Calculated elastic constant C12, density, band gap and elastic constant C33 of crystals of space group I4/mmm

This table gives the elastic constant C12, density, band gap and elastic constant C33 of 11 crystals of space group I4/mmm. The figures were calculated, using LDA within VASP.

| crystal | C12 (GPa) | density (g/cm³) | band gap (eV) | C33 (GPa) |
|---|---|---|---|---|
| C | 194 | 3.41 | 2.259 | 1255.10 |
| Al3W2 | 175 | 9.96 | 0.000 | 304.87 |
| NbMo2 | 165 | 9.97 | 0.000 | 441.27 |
| Bi2SeO2 | 85 | 9.86 | 0.483 | 133.93 |
| KAg2BN2 | 84 | 5.81 | 0.000 | 149.77 |
| Sc2SeO2 | 69 | 4.75 | 1.124 | 195.24 |
| Mg5SeS4 | 45 | 3.13 | 2.437 | 158.33 |
| Ge | 45 | 5.12 | 0.000 | 139.10 |
| In | 44 | 7.72 | 0.000 | 53.70 |
| KNa2BN2 | 23 | 2.39 | 2.102 | 92.11 |
| Li2P2C | 15 | 1.28 | 0.805 | 27.79 |

There is a tendency, rather than a strict rule, for a higher elastic constant C12 to accompany a higher elastic constant C33. Compare Bi2SeO2 with Mg5SeS4. The elastic constant C12 is 85 GPa for Bi2SeO2 and 45 GPa for Mg5SeS4, so Bi2SeO2 has the higher elastic constant C12, but its elastic constant C33 is lower: 133.93 GPa against 158.33 GPa. The highest elastic constant C33 in the table belongs to C, at 1255.10 GPa, and the lowest to Li2P2C, at 27.79 GPa.

Keep in mind that LDA usually underestimates volumes slightly and therefore overestimates densities slightly.